**Table of lattice parameter a and basal-plane phonon-limited resistivity at 300 K for crystals with the hcp structure**

We calculated the lattice parameter a and basal-plane phonon-limited resistivity at 300 K of 14 crystals with the hcp structure with PBEsol, using ABINIT, and the results are given below.

| crystal | a (Å) | basal-plane phonon-limited resistivity at 300 K (μΩ cm) |
|---|---|---|
| Ag | 2.8734 | 2.06 |
| Al | 2.8228 | 2.76 |
| Na | 3.7130 | 3.42 |
| Mg | 3.1911 | 4.08 |
| K | 4.6090 | 5.22 |
| Os | 2.7274 | 7.82 |
| Rh | 2.6908 | 9.27 |
| Li | 3.0602 | 9.87 |
| Re | 2.7484 | 13.94 |
| Hf | 3.1616 | 30.70 |
| Ti | 2.9015 | 47.63 |
| Lu | 3.4447 | 50.36 |
| Zr | 3.1820 | 56.52 |
| Sc | 3.2795 | 60.94 |

The lattice parameter a and the basal-plane phonon-limited resistivity at 300 K did not appear to be related in any clear way here. A close match in lattice parameter a between Hf and Zr, 3.1616 Å and 3.1820 Å, did not carry over to the basal-plane phonon-limited resistivity at 300 K, which was 30.70 μΩ cm and 56.52 μΩ cm.